The table below gathers 19 point defects in crystals that contain titanium and gives their maximum atomic spin moment and maximum gap near the Fermi level, all calculated with PBE in GPAW. These calculations started from structures already relaxed with PBEsol.

```
crystal      crystal structure                                      defect  max. spin moment of an atom (μB)  max. gap near the Fermi level (eV)
Mg4TiSiO8                 P3m1                                     12.5% F                              0.75                                 4.3
BaSrZrTiO6               F-43m                                     16.7% N                              0.26                                 1.2
TiPbBi2O6                   R3           Li interstitial, cell of 31 atoms                              0.12                                 0.8
Hf3TiO8                  I-42m                  La-doped, cell of 24 atoms                              0.08                                 3.3
HfTi3O8                     P2  Ti vacancy (site 1 of 3), cell of 23 atoms                              0.42                                 2.2
SrLiTiH6                 F-43m                   V-doped, cell of 36 atoms                              1.95                                 1.4
TiSiC2                  P6_3mc                  Sc-doped, cell of 32 atoms                              0.08                                 1.1
TiP2S6                    Fdd2           Ti interstitial, cell of 37 atoms                              1.01                                 0.8
Ti3SiO8                  P-4m2                   N-doped, cell of 24 atoms                              0.27                                 2.0
BaSrTi2O6                  R3m                                     16.7% N                              0.27                                 0.6
Ba3ZrTi2O9               P-3m1            O interstitial, cell of 31 atoms                              0.77                                 1.2
TiO2                      Pnma                                     12.5% N                              0.28                                 1.3
Li8TiO6                 P6_3cm            F interstitial, cell of 31 atoms                              0.31                                 2.7
ZrHfTiGeO8                 I-4            F interstitial, cell of 25 atoms                              0.15                                 2.8
TiSiGe2N4O2                 P1                                       25% C                              0.23                                 1.5
TiSiO4                   F-43m                  Sb-doped, cell of 24 atoms                              0.19                                 2.0
HfTiO4                  Pmn2_1                  Cl-doped, cell of 24 atoms                              0.26                                 3.0
Ti3PbO8                   Cmmm  Ti vacancy (site 1 of 2), cell of 23 atoms                              0.37                                 1.2
BaTi2PbO6                 Pmm2                                     8.33% N                              0.26                                 0.9
```

Comparing the maximum atomic spin moment with the maximum gap near the Fermi level reveals no obvious pattern among these crystals. The 16 crystals in the table that contain oxygen have a mean maximum atomic spin moment of 0.31 μB, compared with 1.01 μB for the rest.